So far, 10 point defects in crystals that contain copper have been calculated with PBEsol in the unnamed code, and their distance to the site's neighbours, change in volume per atom, density of states near the Fermi level and substitution energy are listed in the table.

```json
[
  {"crystal": "MgCu2O3", "crystal structure": "Pmmn", "defect": "N-doped, cell of 48 atoms", "mean distance to neighbours (Å)": 1.9749, "change in volume (%)": -0.2, "DOS within 0.4 eV of the Fermi level (states/eV per atom)": 0.33, "substitution energy (eV)": 3.53},
  {"crystal": "Ni7Cu", "crystal structure": "Fm-3m", "defect": "Al-doped, cell of 32 atoms", "mean distance to neighbours (Å)": 2.4793, "change in volume (%)": 0.6, "DOS within 0.4 eV of the Fermi level (states/eV per atom)": 1.39, "substitution energy (eV)": -1.56},
  {"crystal": "Al2Ni3Cu3", "crystal structure": "P-4m2", "defect": "Pd-doped, cell of 32 atoms", "mean distance to neighbours (Å)": 2.5681, "change in volume (%)": 1.4, "DOS within 0.4 eV of the Fermi level (states/eV per atom)": 0.38, "substitution energy (eV)": -0.24},
  {"crystal": "Al4CuW", "crystal structure": "Cmme", "defect": "Li-doped, cell of 36 atoms", "mean distance to neighbours (Å)": 2.5982, "change in volume (%)": 0.7, "DOS within 0.4 eV of the Fermi level (states/eV per atom)": 0.44, "substitution energy (eV)": 0.42},
  {"crystal": "Al5NiCu2Ag2", "crystal structure": "Cm", "defect": "Sn-doped, cell of 30 atoms", "mean distance to neighbours (Å)": 2.7034, "change in volume (%)": 2.0, "DOS within 0.4 eV of the Fermi level (states/eV per atom)": 0.25, "substitution energy (eV)": 0.69},
  {"crystal": "AlCuPt2", "crystal structure": "P4/mmm", "defect": "Au-doped, cell of 32 atoms", "mean distance to neighbours (Å)": 2.7515, "change in volume (%)": 1.5, "DOS within 0.4 eV of the Fermi level (states/eV per atom)": 0.21, "substitution energy (eV)": 0.68},
  {"crystal": "Th8Cd3Cu", "crystal structure": "P422", "defect": "Ga-doped, cell of 24 atoms", "mean distance to neighbours (Å)": 2.7532, "change in volume (%)": -0.9, "DOS within 0.4 eV of the Fermi level (states/eV per atom)": 1.18, "substitution energy (eV)": -0.92},
  {"crystal": "Cu2AgSn", "crystal structure": "Pmn2_1", "defect": "In-doped, cell of 32 atoms", "mean distance to neighbours (Å)": 2.7965, "change in volume (%)": -0.2, "DOS within 0.4 eV of the Fermi level (states/eV per atom)": 0.27, "substitution energy (eV)": -0.03},
  {"crystal": "Ti2CuAuSi4", "crystal structure": "P-4m2", "defect": "Hf-doped, cell of 32 atoms", "mean distance to neighbours (Å)": 2.8069, "change in volume (%)": 1.3, "DOS within 0.4 eV of the Fermi level (states/eV per atom)": 0.43, "substitution energy (eV)": -0.01},
  {"crystal": "AlCu", "crystal structure": "C2/m", "defect": "Pb-doped, cell of 30 atoms", "mean distance to neighbours (Å)": 2.8577, "change in volume (%)": 2.9, "DOS within 0.4 eV of the Fermi level (states/eV per atom)": 0.23, "substitution energy (eV)": 1.61}
]
```

Among these crystals, N-doped MgCu2O3 has the highest substitution energy (3.53 eV) and Al-doped Ni7Cu the lowest (−1.56 eV). Looking across the table, substitution energy tends to fall as density of states near the Fermi level rises, although the trend is not strict. Against this trend, N-doped MgCu2O3 has a higher density of states near the Fermi level than Au-doped AlCuPt2 (0.33 states/eV per atom and 0.21 states/eV per atom), but its substitution energy of 3.53 eV is higher than the 0.68 eV of Au-doped AlCuPt2. Here the defects carry no charge, and the energies assume exchange of atoms with the pure elements.